Table of density, lattice parameter a and band gap for crystals of space group P312

The table lists the density, lattice parameter a and band gap of 6 crystals of space group P312, as calculated with LAK in VASP 6.6.1.

```
crystal   density (g/cm³)  a (Å)  band gap (eV)
PbSbAsO6            6.588  5.141            2.9
CdMoSiO6            5.326  4.970            2.2
HfCdMoO6            6.816  5.335            2.6
SrBiAsO6            5.959  5.291            2.1
CdMoSnO6            5.954  5.341            2.3
NbAl10W             4.836  4.927            0.0
```

Where the band gap is larger, the density is usually higher too. This does not hold for PbSbAsO6 and HfCdMoO6. The band gap of PbSbAsO6 is larger, 2.9 eV against 2.6 eV, while its density is lower, 6.588 g/cm³ against 6.816 g/cm³.